For 10 crystals that contain boron, the density of states near the Fermi level and degree of spin polarisation near the Fermi level were calculated with CP2K at the PBE level. The results are given in the table. All structures had been relaxed previously, using PBEsol. The column for the mean atomic mass is given by the formula and does not depend on the calculations.

<table>
<tr><th>crystal</th><th>structure</th><th>DOS within 0.2 eV of the Fermi level (states/eV per atom)</th><th>mean atomic mass (u)</th><th>degree of spin polarisation (%)</th></tr>
<tr><td>Fe3B</td><td>Cmcm</td><td>0.760</td><td>44.59</td><td>22</td></tr>
<tr><td>VMnB2</td><td>Amm2</td><td>0.604</td><td>31.88</td><td>35</td></tr>
<tr><td>Mn2AlB2</td><td>Cmmm</td><td>0.436</td><td>31.70</td><td>32</td></tr>
<tr><td>NbMnB2</td><td>Amm2</td><td>0.499</td><td>42.37</td><td>38</td></tr>
<tr><td>FeBO3</td><td>R-3c</td><td>0.217</td><td>22.93</td><td>8</td></tr>
<tr><td>MnFe2NiB4</td><td>Pm</td><td>0.385</td><td>33.57</td><td>43</td></tr>
<tr><td>FeMo2B2</td><td>P4/mbm</td><td>0.500</td><td>53.87</td><td>23</td></tr>
<tr><td>Nb2MnB2</td><td>P4/mbm</td><td>0.502</td><td>52.47</td><td>35</td></tr>
<tr><td>TaMnB2</td><td>Amm2</td><td>0.456</td><td>64.38</td><td>33</td></tr>
<tr><td>Fe2CoNiB4</td><td>Pm</td><td>0.465</td><td>34.07</td><td>57</td></tr>
</table>

The extremes of the degree of spin polarisation near the Fermi level are given by Fe2CoNiB4 with 57 % at the upper end and by FeBO3 with 8 % at the lower end. For the crystals listed, the mean atomic mass does not follow the degree of spin polarisation near the Fermi level in any evident way. Descending one group in the series VMnB2 35 %, NbMnB2 38 %, TaMnB2 33 %, with all other elements unchanged, the degree of spin polarisation near the Fermi level is not altered in a consistent direction.